Computed longitudinal speed of sound, Young's modulus and transverse speed of sound for crystals that contain oxygen

Listed below are the longitudinal speed of sound, Young's modulus and transverse speed of sound of 8 crystals that contain oxygen. All values were calculated with MACE-MPA-0 in MACE 0.3.16.

| crystal | structure | longitudinal speed of sound (km/s) | Young's modulus (GPa) | transverse speed of sound (km/s) |
|---|---|---|---|---|
| ZrSi4Ge2SnO16 | Cm | 8.904 | 346.4 | 5.154 |
| ZrHfTiGeO8 | Pmmm | 7.331 | 252.6 | 3.980 |
| ScTiFe2O6 | R3 | 7.031 | 122.5 | 3.175 |
| HfAl2SnO6 | P4/mmm | 6.924 | 284.6 | 3.981 |
| MgTiTa2O8 | P2 | 6.115 | 192.7 | 3.300 |
| ScGaIn6O12 | R3 | 6.071 | 168.2 | 3.123 |
| LiSn2BiO6 | P4/mmm | 5.930 | 175.2 | 3.140 |
| Zn3CdO4 | Pm-3m | 5.700 | 141.9 | 2.760 |

The crystals with a higher Young's modulus mostly also have a higher transverse speed of sound. Against this tendency, ScGaIn6O12 has a higher Young's modulus than ScTiFe2O6 (168.2 GPa and 122.5 GPa) and still a lower transverse speed of sound (3.123 km/s and 3.175 km/s). Averaged over the 3 crystals that contain tin, the Young's modulus is 268.7 GPa. The remaining crystals average 175.6 GPa.